# Calculated minimum direct gap and effective hole mass of crystals of space group P-42m

The table below lists the minimum direct gap and effective hole mass of 6 crystals of space group P-42m, calculated with PBEsol in VASP. All structures had first been relaxed with a separate method, PBE. You can get the mean atomic mass from the formula alone, without any calculation of the crystal.

```
crystal	minimum direct gap (eV)	mean atomic mass (u)	hole mass (mₑ)
MgZn2CdO4	0.720	41.43	0.4
Y2ScAlN4	0.830	38.22	1.3
ScAlB2N4	2.633	18.70	1.5
MgZn2GeO4	1.137	36.46	1.7
ScAlGa2N4	2.693	33.43	1.7
YAl2InN4	1.735	39.21	1.3
```

The largest minimum direct gap in the table belongs to ScAlGa2N4 (2.693 eV), the smallest to MgZn2CdO4 (0.720 eV). Where the minimum direct gap is larger, the mean atomic mass is usually lower. An exception is ScAlGa2N4: its minimum direct gap is larger than that of ScAlB2N4 (2.693 eV against 2.633 eV), yet its mean atomic mass is higher (33.43 u against 18.70 u).